In this section we turn to 11 crystals that contain titanium, whose elastic constant C33, Debye temperature, Young's modulus and volume per atom were calculated with SevenNet-l3i5 using SevenNet and are set out in the table below.

```
crystal             C33 (GPa)  elastic Debye temperature (K)  Young's modulus (GPa)  volume per atom (Å³)
BaSr2Ti3O9 (P-3m1)     299.89                         614.53                 246.94                  12.6
Ce2TiAlO6 (P4/mmm)     302.32                         555.70                 238.92                  11.5
TiTa2V5C4 (P3m1)       325.80                         447.61                 205.39                  12.1
HfTiSiC (R3m)          267.59                         424.90                 194.07                  14.3
TiCo6Mo (P-6m2)        349.36                         382.16                 162.54                  11.5
HfTiInCuO6 (R3)        140.99                         376.71                 122.96                  12.2
TiTa3Al2C2 (P3m1)      279.68                         374.53                 189.40                  14.4
BaTiO3 (R3m)           192.50                         355.09                  97.65                  13.6
TiTaN2 (P3m1)          267.32                         298.53                 101.43                  12.7
Zr4Ti4Ag3Hg (I4mm)     148.58                         246.70                  81.86                  19.7
Cs2TiI3Br3 (R3m)        13.85                          81.98                   7.92                  42.0
```

A tendency can be seen between the two properties, in that a higher Young's modulus usually comes with a higher elastic constant C33. A departure from this tendency is seen for BaSr2Ti3O9 and TiCo6Mo. Of the two, BaSr2Ti3O9 has the higher Young's modulus, 246.94 GPa compared with 162.54 GPa, whereas its elastic constant C33, 299.89 GPa, is lower than the 349.36 GPa of TiCo6Mo. The elastic constants C33 range from 13.85 GPa for Cs2TiI3Br3 up to 349.36 GPa for TiCo6Mo.